## Computed maximum atomic spin moment and gap between filled and empty levels of point defects in crystals that contain niobium

We calculated the maximum atomic spin moment and gap between filled and empty levels of 6 point defects in crystals that contain niobium. The method was PBE0, and the program was the unnamed code. The results are in the table. The crystal structures had been relaxed with PBEsol before these calculations.

\begin{tabular}{lrrrr}
\hline
crystal & crystal structure & defect & max. spin moment of an atom (μB) & gap between filled and empty levels (eV) \\
\hline
CsNbWO6 & Imma & W vacancy, cell of 35 atoms & 0.751 & 1.08 \\
TaNbAl2N4O2 & P1 & N vacancy (site 1 of 4), cell of 29 atoms & 0.159 & 1.85 \\
YNbO4 & P2/c & H interstitial, cell of 25 atoms & 0.371 & 1.75 \\
ScNbGe2O8 & I-4 & Ge vacancy (site 1 of 2), cell of 23 atoms & 0.723 & 2.77 \\
Ta3NbO10 & Amm2 & N-doped, cell of 28 atoms & 0.593 & 3.08 \\
Y2TaNbO8 & C2 & far pair of N dopants, cell of 24 atoms & 0.588 & 2.60 \\
\hline
\end{tabular}

No clear pattern connected gap between filled and empty levels with maximum atomic spin moment among these crystals.